Worked example with crystals that contain molybdenum and their minimum optical phonon frequency, bulk modulus and volume per atom

For this exercise we took 13 crystals that contain molybdenum and calculated their minimum optical phonon frequency, bulk modulus and volume per atom with PBEsol, using the unnamed code. The results are in the table.

| crystal | min. optical phonon at Γ (cm⁻¹) | bulk modulus (GPa) | volume per atom (Å³) |
|---|---|---|---|
| TaMoN2 (Pmm2) | 176 | 366.32 | 10.271 |
| TaWMoP3 (Amm2) | 87 | 235.75 | 14.612 |
| Ru6WMo (P-6m2) | 112 | 334.50 | 13.829 |
| TaWMoN3 (R3) | 166 | 380.41 | 10.195 |
| NbNiWMo (F-43m) | 131 | 246.96 | 14.819 |
| TaRuWMo (F-43m) | 122 | 287.84 | 15.425 |
| VMoC (P3m1) | 231 | 261.53 | 11.422 |
| Nb4WMo5 (P4/mmm) | 52 | 245.32 | 16.152 |
| ReMoS6 (P4/m) | 55 | 125.14 | 20.180 |
| ZrHfMo2N4 (P4/mmm) | −112 | 309.57 | 10.733 |
| Ti2MoSi4Ge2 (C222) | 126 | 164.64 | 14.110 |
| W2MoS9 (Cmmm) | −134 | 75.61 | 27.271 |
| LiTa2Mo (Heusler) | 106 | 173.12 | 15.892 |

The bulk modulus and the volume per atom tended to move in opposite directions. Crystals whose bulk modulus was higher mostly had a volume per atom that was smaller. The trend breaks for TaRuWMo and Ti2MoSi4Ge2. Although the bulk modulus of TaRuWMo is higher (287.84 GPa, compared with 164.64 GPa for Ti2MoSi4Ge2), the volume per atom of TaRuWMo is larger (15.425 Å³, compared with 14.110 Å³).

The largest volume per atom in the table belonged to W2MoS9, with 27.271 Å³, and the smallest to TaWMoN3, with 10.195 Å³. We split the table into two groups. The 3 crystals that contain nitrogen had a mean volume per atom of 10.400 Å³, and the rest had a mean of 16.371 Å³.

The table showed phonon frequencies, and a few of them were negative. A negative value here was the usual way to write an imaginary frequency, and it meant that this form of the structure was not stable.